Here are 11 crystals that contain nitrogen with their shear modulus, elastic constant C44 and maximum zone-centre phonon frequency without LO shift. These values come from MACE-MPA-0 calculations run in MACE 0.3.16.

```
crystal       structure  shear modulus (GPa)  C44 (GPa)  max. phonon at Γ, no LO shift (cm⁻¹)
Mg3Si2GeN6         P31m                44.90       28.8                                   974
Sc3NO3             R-3m                59.12       62.7                                   652
ZrTaN2            P-6m2               150.58      131.6                                   620
HfCrAlN3           I4mm               112.68      106.5                                   603
AlGa2SbAs2N2       P3m1                18.77       14.4                                   603
ZrTiMoN3           I4mm               101.81       71.1                                   545
Al2PN             P-4m2                52.54       79.8                                   532
Al6As3P2N          P31m                33.66       32.3                                   531
TaMoN2         P6_3/mmc               169.29      141.0                                   523
Ti2Cr2AlN3       P6_3mc               107.39      121.5                                   515
Hf3Nb2SiN6        P-3m1                93.21      122.6                                   510
```

There is a general tendency for the elastic constant C44 to be higher when the shear modulus is higher, but it is a tendency, not a strict rule. Compare HfCrAlN3 with Hf3Nb2SiN6. Although HfCrAlN3 has the higher shear modulus, 112.68 GPa against 93.21 GPa, its elastic constant C44 of 106.5 GPa is lower than that of Hf3Nb2SiN6, 122.6 GPa. The highest elastic constant C44 in the table belongs to TaMoN2 (141.0 GPa). The lowest belongs to AlGa2SbAs2N2 (14.4 GPa).